# Computed values: band gap and ionisation energy of films with (0001) faces

Each row is one of 11 films with (0001) faces. The band gap and ionisation energy come from calculations with WC. The program was GPAW. The geometries come from an earlier relaxation with PBE.

| crystal | crystal structure | film | band gap (eV) | ionisation energy (eV) |
|---|---|---|---|---|
| CsRb2Bi(0001) | – | 12 Å, Cs at the surface | 0.15 | 1.93 |
| Rb2KBi(0001) | – | 12 Å, K at the surface | 0.17 | 2.40 |
| SrCd2P2(0001) | P-3m1 | 7.3 Å | 0.63 | 4.28 |
| Si(0001) | P6_3/mmc | 15.9 Å, H-capped | 0.57 | 4.48 |
| Rh2O3(0001) | R-3c | 9.3 Å | 0.41 | 4.99 |
| Si3N4(0001) | P6_3/m | 4.4 Å | 1.24 | 5.89 |
| Ge3N4(0001) | P6_3/m | 7.8 Å | 0.68 | 5.97 |
| Si5Se2O8(0001) | – | 9 Å, Se at the surface | 2.36 | 6.43 |
| AlGaO3(0001) | R-3 | 17.9 Å | 3.53 | 6.67 |
| GeO2(0001) | P3_221 | 9.6 Å | 3.39 | 8.15 |
| SiO2(0001) | – | 9 Å, O at the surface | 3.65 | 8.40 |

The largest band gap belongs to SiO2(0001), with 3.65 eV. The smallest band gap belongs to CsRb2Bi(0001), with 0.15 eV. Here band gap and ionisation energy mostly rise together. A larger band gap usually comes with a higher ionisation energy. SrCd2P2(0001) and Rh2O3(0001) break the pattern. With 0.63 eV against 0.41 eV, SrCd2P2(0001) has the larger band gap. Its ionisation energy of 4.28 eV is lower than the 4.99 eV of Rh2O3(0001). The mean band gap is 2.67 eV for the 5 crystals that contain oxygen, and 0.57 eV for the rest.